For 8 sheets that contain lead, the minimum direct gap and energy above the bulk were calculated with rev-vdW-DF2, using Quantum ESPRESSO, and are listed in the table.

```json
[
  {"crystal": "SnPbTe2", "form": "single layer", "minimum direct gap (eV)": 0.92, "energy above the bulk (J/m²)": 0.4},
  {"crystal": "CdPbO2", "form": "2 layers", "minimum direct gap (eV)": 2.03, "energy above the bulk (J/m²)": 0.4},
  {"crystal": "PbBi2Te4", "form": "2 layers", "minimum direct gap (eV)": 0.59, "energy above the bulk (J/m²)": 0.3},
  {"crystal": "ZnPbO2", "form": "single layer", "minimum direct gap (eV)": 1.51, "energy above the bulk (J/m²)": 0.3},
  {"crystal": "MgPb3O4", "form": "2 layers", "minimum direct gap (eV)": 2.51, "energy above the bulk (J/m²)": 0.2},
  {"crystal": "PbIF", "form": "single layer", "minimum direct gap (eV)": 2.70, "energy above the bulk (J/m²)": 0.2},
  {"crystal": "SnPbCl2O2", "form": "2 layers", "minimum direct gap (eV)": 2.48, "energy above the bulk (J/m²)": 0.2},
  {"crystal": "PbBr2", "form": "3 layers", "minimum direct gap (eV)": 2.58, "energy above the bulk (J/m²)": 0.2}
]
```

As a rule, the minimum direct gap is smaller where the energy above the bulk is higher, though the trend is not strict. One exception is CdPbO2. Its energy above the bulk of 0.4 J/m² is higher than the 0.3 J/m² of PbBi2Te4, but its minimum direct gap, 2.03 eV, is larger than that of PbBi2Te4, 0.59 eV. The minimum direct gap is largest for PbIF and smallest for PbBi2Te4, with values of 2.70 eV and 0.59 eV.